A table of crystals of space group Ima2: mean nearest-neighbour distance and band gap

Using r2SCAN in VASP, we calculated the mean nearest-neighbour distance and band gap of 9 crystals of space group Ima2, and the results are collected in the table below. The mean atomic mass is given by the formula of each crystal, not by the calculations.

```
crystal   mean atomic mass (u)  mean nearest-neighbour distance (Å)  band gap (eV)
TeSeO4                   45.09                               1.7756            3.3
TaRuSi                  103.37                               2.5096            0.0
ZrHfGa                  113.15                               2.7973            0.0
Ga2TeSe                  86.50                               2.6817            0.4
ZrRuSi                   73.46                               2.5780            0.0
In2TeS                   97.32                               2.8111            0.2
TiTaSi                   85.63                               2.5798            0.0
CdZnS2                   60.48                               2.3881            1.9
In2Pb2O5                 80.45                               2.1695            1.7
```

On the whole, crystals with a higher mean atomic mass also have a larger mean nearest-neighbour distance, though the rule is not strict. The trend is not without exceptions. The mean atomic mass of TaRuSi is higher than that of Ga2TeSe, 103.37 u compared with 86.50 u, but the mean nearest-neighbour distance of TaRuSi is smaller: 2.5096 Å against 2.6817 Å. For mean nearest-neighbour distance, In2TeS sits at the upper end of the table with 2.8111 Å and TeSeO4 at the lower end with 1.7756 Å.